Log entry: maximum atomic spin moment and defect formation energy of lithium interstitials

This entry collects 9 lithium interstitials. For each one I list the maximum atomic spin moment and defect formation energy, calculated in Quantum ESPRESSO 7.5 at the PBEsol level.

```
crystal  crystal structure                                                                      defect  max. spin moment of an atom (μB)  defect formation energy (eV)
CsBr             CsCl type                                           Li interstitial, cell of 33 atoms                               0.1                         2.198
ZrHfO4              I4_1/a                                           Li interstitial, cell of 25 atoms                               0.1                         1.799
BaF2              fluorite                                           Li interstitial, cell of 25 atoms                               0.0                         1.932
Zr3HfO8               Amm2                                           Li interstitial, cell of 25 atoms                               0.1                         1.621
Y2O3                  Ia-3                                           Li interstitial, cell of 41 atoms                               0.0                         1.419
LiO               P6_3/mmc                                           Li interstitial, cell of 33 atoms                               0.3                         2.370
CrWO4              P-42_1m                                           Li interstitial, cell of 25 atoms                               1.3                        -0.936
Al3BN4               P-42m  Li interstitial, +2.4% biaxial strain in the (001) plane, cell of 33 atoms                               0.1                         1.493
LiCl                  Immm  Li interstitial, +1.6% biaxial strain in the (110) plane, cell of 33 atoms                               0.1                         6.474
```

Of all rows, the Li interstitial in LiCl shows the highest defect formation energy, at 6.474 eV. The lowest defect formation energy belongs to the Li interstitial in CrWO4, at -0.936 eV. The defect formation energy does not follow the maximum atomic spin moment in any obvious way here. The 5 crystals that contain oxygen have a mean defect formation energy of 1.255 eV, the others one of 3.024 eV.

For the record: neutral defects only, and energies relative to the pure elements for any atoms exchanged.